# Table: band gap and elastic constant C13 of crystals of space group P312

Calculations with PBEsol in the unnamed plane-wave code gave the band gap and elastic constant C13 listed here. The table holds 9 crystals of space group P312. The band gaps here come from PBEsol. Such gaps are usually smaller than measured ones.

```
crystal,band gap (eV),C13 (GPa)
ZrHfMo4N6,0.0,199
TiMoN2,0.0,188
Al10WMo,0.0,62
BaBiAsO6,1.7,49
SrPtTeO6,2.3,62
TiAl10W,0.0,63
HfMoN2,0.0,177
SrMnTeO6,1.1,58
ZrMoN2,0.0,177
```

Elastic constant C13 and band gap tend to move in opposite directions. Where the elastic constant C13 is higher, the band gap is usually smaller. SrPtTeO6 and SrMnTeO6 are one exception. The elastic constant C13 of SrPtTeO6 is higher (62 GPa against 58 GPa). But its band gap is larger (2.3 eV against 1.1 eV). The highest elastic constant C13 in the table belongs to ZrHfMo4N6. The lowest belongs to BaBiAsO6. SrPtTeO6 and TiAl10W have nearly the same elastic constant C13: 62 GPa and 63 GPa. Their band gap differs clearly: 2.3 eV against 0.0 eV. Consider the 4 crystals that contain nitrogen. On average their elastic constant C13 is 185 GPa. The remaining crystals average 59 GPa.